Density and volume per atom calculated for crystals that contain gallium

The table contains 16 crystals that contain gallium together with their density and volume per atom, which were calculated with PBE in VASP. Unlike the other columns, the mean atomic mass did not come from the calculations, since it follows from the formula alone. As a rule, PBE overestimates volumes a little, so the densities it gives come out slightly low.

```
crystal                     density (g/cm³)  mean atomic mass (u)  volume per atom (Å³)
Al2Ga (P6/mmm)                        3.782                    41                 18.10
GaS5 (P-62m)                          3.617                    38                 17.60
Ga2SnSe (P6/mmm)                      6.111                    84                 22.90
CrGaPd3 (cubic perovskite)            7.592                    88                 19.29
Ga3N4 (I4/mmm)                        5.830                    38                 10.79
GaIn3P4 (Cmmm)                        5.521                    67                 20.23
Ga3AlAs4 (Pmm2)                       4.691                    67                 23.71
Ga2Sb (P6/mmm)                        6.392                    87                 22.62
GaIn3P4 (P1)                          4.475                    67                 24.96
YGa3As2 (P-4m2)                       4.974                    75                 24.92
ScGa5S (P-6m2)                        4.047                    61                 24.95
Ga2PdTe3 (R-3m)                       6.325                   105                 27.51
Al2GaP2 (P4/mmm)                      2.825                    37                 21.82
GaSb3 (P1)                            5.818                   109                 31.04
Ga3As (P6/mmm)                        4.596                    71                 25.66
Sc2GaN3 (P-3m1)                       5.106                    34                 10.93
```

Crystals with a higher density tended to have a higher mean atomic mass as well. Ga3N4 and Ga3As went against this. With 5.830 g/cm³, Ga3N4 had a higher density than Ga3As, which had 4.596 g/cm³. Even so, the mean atomic mass of Ga3N4, 38 u, was lower than that of Ga3As, 71 u. Even with heavier atoms, Ga3As ended up less dense than Ga3N4. The reason was the volume per atom, which was 25.66 Å³ for Ga3As and only 10.79 Å³ for Ga3N4. The 3 crystals that contain aluminium had a mean density of 3.766 g/cm³, while the mean for the remaining crystals was 5.416 g/cm³. Ga3N4 (5.830 g/cm³) and GaSb3 (5.818 g/cm³) were nearly matched in density, but not in mean atomic mass, where Ga3N4 had 38 u and GaSb3 had 109 u.